Computed density and volume per atom of crystals of space group Cmm2

Calculated values of density and volume per atom follow for 7 crystals of space group Cmm2. Method: SevenNet-0. Program: SevenNet 0.13.0. Note on the mass column: it is taken from the formula and was not calculated.

```
crystal	density (g/cm³)	mean atomic mass (u)	volume per atom (Å³)
CdHg3Te2S2	6.78	129.2	31.65
Zn4CoCuHg4	9.43	118.6	20.89
Al5Cu4Ag3	6.43	59.4	15.35
TiGeSn2O8	5.90	40.5	11.39
TaVIr2O8	9.16	62.0	11.24
TiNbV2O8	4.62	30.9	11.11
Hf2TiSiO8	7.06	46.7	11.00
```

The volume per atom ranges from 11.00 Å³ for Hf2TiSiO8 to 31.65 Å³ for CdHg3Te2S2. Crystals with a higher mean atomic mass mostly have a larger volume per atom as well. The trend fails for TaVIr2O8 and Al5Cu4Ag3. Of the two, TaVIr2O8 has the higher mean atomic mass, at 62.0 u against 59.4 u. Yet its volume per atom of 11.24 Å³ is smaller than the 15.35 Å³ of Al5Cu4Ag3. Mean volume per atom: 11.19 Å³ for the 4 crystals that contain oxygen, 22.63 Å³ for the rest.